For 9 crystals that contain silver, the table gives the density and volume per atom as MACE-MPA-0 calculations in MACE yield them. The mean atomic mass does not come from the calculations but follows directly from the formula.

| crystal | structure | mean atomic mass (u) | density (g/cm³) | volume per atom (Å³) |
|---|---|---|---|---|
| LiAgSiO3 | Pmm2 | 31.82 | 3.980 | 13.274 |
| Ag4SiGeS6 | P1 | 60.38 | 4.482 | 22.371 |
| AlAgSe2 | Amm2 | 73.20 | 4.787 | 25.390 |
| AlCd2AgTe4 | Amm2 | 108.76 | 5.246 | 34.426 |
| Ag2Te | antifluorite | 114.45 | 7.508 | 25.312 |
| LiAg2Sn | P4/mmm | 85.35 | 7.535 | 18.808 |
| Co6NiAg | P-6m2 | 65.02 | 9.140 | 11.813 |
| AgAu3Bi4O8 | Imm2 | 103.92 | 9.297 | 18.562 |
| AgPb3 | Cu3Au type | 182.37 | 10.693 | 28.319 |

On the whole, the volume per atom grows with the mean atomic mass: where the mean atomic mass is higher, the volume per atom is mostly larger too. Compare AgAu3Bi4O8 with Ag4SiGeS6: the mean atomic mass of AgAu3Bi4O8, 103.92 u, exceeds that of Ag4SiGeS6, 60.38 u, yet the volume per atom of AgAu3Bi4O8, 18.562 Å³, is smaller than the 22.371 Å³ of Ag4SiGeS6. Co6NiAg has the smallest volume per atom of the set and AlCd2AgTe4 the largest, with 11.813 Å³ and 34.426 Å³.

Calculations of this kind do not show whether all of these crystals can be made, and some of them exist only on paper.